Below are the work function and density of states near the Fermi level for 7 films that contain copper. I obtained every value from r2SCAN calculations run in VASP 6.6.1. The crystal structures used here had already been relaxed with PBEsol before I ran these calculations.

```
crystal            crystal structure                    film  work function (eV)  DOS within 0.2 eV of the Fermi level (states/eV per atom)
NiCu(110)                     P4/mmm                  10.5 Å                4.86                                                       1.32
YCu(110)                   CsCl type                   4.8 Å                3.21                                                       0.98
CoCuSn2(10-10)                 P-3m1                   6.9 Å                4.36                                                       0.60
Al5NiCuPt2(11-20)               P3m1                   4.0 Å                4.50                                                       0.51
YCuAuSi2(100)                      –  8 Å, Au at the surface                4.40                                                       0.42
Al4Cu(001)                      Immm                  14.0 Å                4.00                                                       0.40
Al3Cu2Ir(010)                   Cmmm                  18.8 Å                4.81                                                       0.30
```

Knowing the work function of a crystal here tells me little about its density of states near the Fermi level. The work function of NiCu(110), 4.86 eV, is close to that of Al3Cu2Ir(010), 4.81 eV. The density of states near the Fermi level is not, since I get 1.32 states/eV per atom and 0.30 states/eV per atom. Of the crystals in the table, NiCu(110) has the highest density of states near the Fermi level (1.32 states/eV per atom) and Al3Cu2Ir(010) the lowest density of states near the Fermi level (0.30 states/eV per atom). The 3 crystals that contain aluminium have a mean density of states near the Fermi level of 0.40 states/eV per atom, while the others average 0.83 states/eV per atom.